### Survey of crystals of space group C2/m: density and mean nearest-neighbour distance

This table gives calculated density and mean nearest-neighbour distance for 10 crystals of space group C2/m. The method is PBE+D3(BJ), and the program is the unnamed code. No calculation enters the mean atomic mass, which is fixed by the formula of each crystal.

| crystal | mean atomic mass (u) | density (g/cm³) | mean nearest-neighbour distance (Å) |
|---|---|---|---|
| HfVS4 | 60 | 5.205 | 2.41 |
| TiSeS | 53 | 4.537 | 2.45 |
| Ta3VSe8 | 102 | 8.059 | 2.53 |
| HfSeS | 97 | 6.929 | 2.58 |
| ZrSeS | 67 | 4.834 | 2.59 |
| Hf2Se3S | 104 | 7.292 | 2.61 |
| ZrHf2Se6 | 102 | 6.998 | 2.67 |
| Sb2As2Te3Se3 | 101 | 6.242 | 2.76 |
| Sb2Te3 | 125 | 6.727 | 2.89 |
| BiI | 168 | 7.072 | 3.09 |

The largest mean nearest-neighbour distance belongs to BiI (3.09 Å), the smallest mean nearest-neighbour distance to HfVS4 (2.41 Å). In general, the mean nearest-neighbour distance is larger where the mean atomic mass is higher, though not in every case. Compare Ta3VSe8 with ZrSeS: a higher mean atomic mass for Ta3VSe8 (102 u against 67 u) comes with a smaller mean nearest-neighbour distance (2.53 Å against 2.59 Å).